For 8 point defects in crystals that contain silicon, the defect formation energy and gap between filled and empty levels were calculated with PBEsol, using Quantum ESPRESSO 7.5. The table collects the results.

```
crystal	crystal structure	defect	defect formation energy (eV)	gap between filled and empty levels (eV)
Al2Ga2SiO8	C2/m	O vacancy (next to 1 Ga and 2 Si), cell of 25 atoms	4.8	2.68
Sc2Si2O7	C2/m	O vacancy (site 3 of 3), cell of 32 atoms	6.0	2.45
SiSn3S8	–	S vacancy (site 2 of 3), sheet, cell of 23 atoms	1.5	0.50
Si3Ge2	R3m	Si vacancy (site 3 of 6), cell of 29 atoms	3.4	0.00
Zr2SiGeS2	P-4m2	Zr vacancy, cell of 23 atoms	4.5	0.00
SiC	Imm2	Si vacancy, −3% biaxial strain in the (110) plane, cell of 31 atoms	7.6	0.00
Si3Ge	C2/m	Si interstitial, cell of 33 atoms	3.3	0.00
Si5GeN8	I-4	Si vacancy (site 2 of 2), cell of 27 atoms	10.5	0.00
```

The defect formation energy does not follow the gap between filled and empty levels in any clear way within this set. The highest defect formation energy belongs to the Si vacancy in Si5GeN8 (10.5 eV), the lowest defect formation energy to the S vacancy in SiSn3S8 (1.5 eV).